This brief collects calculated values of lattice parameter b and lattice parameter c for 7 crystals of space group Pmc2_1. All calculations were done with rSCAN in VASP.

| crystal | b (Å) | c (Å) |
|---|---|---|
| WMoN2 | 4.998 | 5.6543 |
| GaAlN2 | 5.436 | 5.0879 |
| PdPtGe2 | 6.203 | 5.7663 |
| PdIrGe2 | 6.262 | 5.5800 |
| GaAlP2 | 6.663 | 6.3407 |
| ZrPtSi2 | 6.914 | 6.1157 |
| TiSiO4 | 7.529 | 5.1172 |

At 6.3407 Å, the lattice parameter c of GaAlP2 is the largest in the set. At the other end is GaAlN2, with 5.0879 Å. Across these entries, the lattice parameter b and the lattice parameter c vary without an evident pattern between them.